Sheets that contain silicon compared by band gap, electron affinity, layer spacing and energy above the bulk

Here we compare 7 sheets that contain silicon. For each one the table gives the band gap, electron affinity, layer spacing and energy above the bulk. The values come from r2SCAN+D3(BJ) calculations in VASP.

```json
[
  {"crystal": "CrSiTe3", "form": "2 layers", "band gap (eV)": 0.7, "electron affinity (eV)": 4.5, "layer spacing (Å)": 6.971, "energy above the bulk (J/m²)": 0.3},
  {"crystal": "SiP", "form": "2 layers", "band gap (eV)": 1.8, "electron affinity (eV)": 4.0, "layer spacing (Å)": 6.869, "energy above the bulk (J/m²)": 0.3},
  {"crystal": "SiP2", "form": "2 layers", "band gap (eV)": 1.6, "electron affinity (eV)": 4.2, "layer spacing (Å)": 7.207, "energy above the bulk (J/m²)": 0.3},
  {"crystal": "ScSiTe3", "form": "2 layers", "band gap (eV)": 0.9, "electron affinity (eV)": 4.7, "layer spacing (Å)": 7.184, "energy above the bulk (J/m²)": 0.3},
  {"crystal": "SiS2", "form": "3 layers", "band gap (eV)": 2.0, "electron affinity (eV)": 3.9, "layer spacing (Å)": 5.547, "energy above the bulk (J/m²)": 0.3},
  {"crystal": "InSiTe3", "form": "3 layers", "band gap (eV)": 0.8, "electron affinity (eV)": 4.6, "layer spacing (Å)": 7.188, "energy above the bulk (J/m²)": 0.3},
  {"crystal": "SiH", "form": "4 layers", "band gap (eV)": 2.3, "electron affinity (eV)": 3.0, "layer spacing (Å)": 4.983, "energy above the bulk (J/m²)": 0.2}
]
```

The electron affinity and the band gap tend to move in opposite directions. A larger electron affinity usually goes with a smaller band gap. An exception is ScSiTe3 against CrSiTe3. Its electron affinity is larger (4.7 eV against 4.5 eV), yet its band gap is larger (0.9 eV against 0.7 eV). Group the crystals. Those that contain tellurium (3 of them) average 0.8 eV in band gap. The remaining ones average 1.9 eV.